For 9 crystals of space group R-3m that contain selenium, we calculated the lattice parameter a, minimum direct gap and density. The calculations used rev-vdW-DF2 and were carried out in Quantum ESPRESSO.

```
crystal   a (Å)  minimum direct gap (eV)  density (g/cm³)
Pb2SeS     4.29                     0.37              7.8
Bi2Se3     4.17                     0.19              7.5
As2Te2Se   3.99                     0.31              6.0
P2Te2Se    3.84                     0.43              5.4
AlSiSe     3.82                     1.45              3.1
GaSe       3.80                     0.52              4.9
ZrSe2      3.77                     1.06              5.3
HfSe2      3.75                     1.44              7.2
BSe        3.27                     2.94              4.5
```

The lattice parameter a spans a range from 3.27 Å for BSe to 4.29 Å for Pb2SeS. Look down the table, and a pattern appears. A larger minimum direct gap generally goes with a smaller lattice parameter a. The tendency does not hold for AlSiSe and ZrSe2. Of the two, AlSiSe has the larger minimum direct gap, at 1.45 eV compared with 1.06 eV. But its lattice parameter a of 3.82 Å is larger than the 3.77 Å of ZrSe2.